The table lists the density and volume per atom of 10 crystals that contain tellurium, calculated with PBE in VASP 6.6.1. Mean atomic mass follows from the formula alone and is not a result of the calculations.

| crystal | structure | mean atomic mass (u) | density (g/cm³) | volume per atom (Å³) |
|---|---|---|---|---|
| SrTe7 | Im-3m | 122.60 | 6.90 | 29.5 |
| BeCd3Te4 | Cmmm | 107.08 | 6.71 | 26.5 |
| InTe4 | R-3m | 125.04 | 6.50 | 31.9 |
| Cd3Te5 | P-4m2 | 121.90 | 5.29 | 38.2 |
| Ge2TeO4 | P-4m2 | 48.12 | 5.28 | 15.2 |
| YHgTe2 | P6/mmm | 136.17 | 4.66 | 48.5 |
| NaTe2 | C222_1 | 92.73 | 4.58 | 33.6 |
| Be3Te2Se | F222 | 60.20 | 4.37 | 22.9 |
| BaTe | I-4m2 | 132.47 | 4.31 | 51.0 |
| Be7Te | P-62m | 23.84 | 3.17 | 12.5 |

Crystals with larger volumes per atom mostly have higher mean atomic masses as well. The trend does not always hold. Cd3Te5 has a larger volume per atom than InTe4 (38.2 Å³ against 31.9 Å³), yet its mean atomic mass is lower: 121.90 u compared with 125.04 u. At 51.0 Å³, the volume per atom of BaTe is the largest in the table. At 12.5 Å³, that of Be7Te is the smallest. Splitting the table by whether the crystals contain beryllium gives a mean volume per atom of 20.6 Å³ for those 3 and 35.4 Å³ for the others. Volumes from PBE tend to be slightly larger than measured ones, which makes the densities slightly too low.